# Computed data for crystals that contain silicon: shear modulus and minimum optical phonon frequency

Listed below are the shear modulus and minimum optical phonon frequency of 11 crystals that contain silicon. All values were calculated with PBE in the unnamed code.

```
crystal      structure  shear modulus (GPa)  min. optical phonon at Γ (cm⁻¹)
Si5Sn             Amm2                 46.0                             38.3
Pd4Pt2Si2Ge       Amm2                 42.5                             44.9
Si5GeSn2            Cm                 44.1                             64.8
SiGe              R-3m                 55.0                             84.9
HfPdWSi           Pmmm                 70.9                             88.8
W3MoSi8           Cmmm                187.3                            116.7
Ni2RuSi6          Immm                 53.5                            117.9
WMoSi2Ge2           Cm                158.1                            129.3
Si4GeC5           P3m1                176.5                            132.0
NiRuSi2           P2_1                 95.0                            132.1
ZrSi3O8           P2/m                152.3                            139.1
```

A higher minimum optical phonon frequency mostly goes with a higher shear modulus. NiRuSi2 runs against this tendency: its minimum optical phonon frequency is higher than that of W3MoSi8 (132.1 cm⁻¹ vs. 116.7 cm⁻¹), but its shear modulus is lower (95.0 GPa vs. 187.3 GPa). The mean shear modulus is 138.8 GPa for the 3 crystals that contain tungsten and 83.1 GPa for the others. A pair with similar minimum optical phonon frequency but clearly different shear modulus is Si4GeC5 (132.0 cm⁻¹, 176.5 GPa) and NiRuSi2 (132.1 cm⁻¹, 95.0 GPa).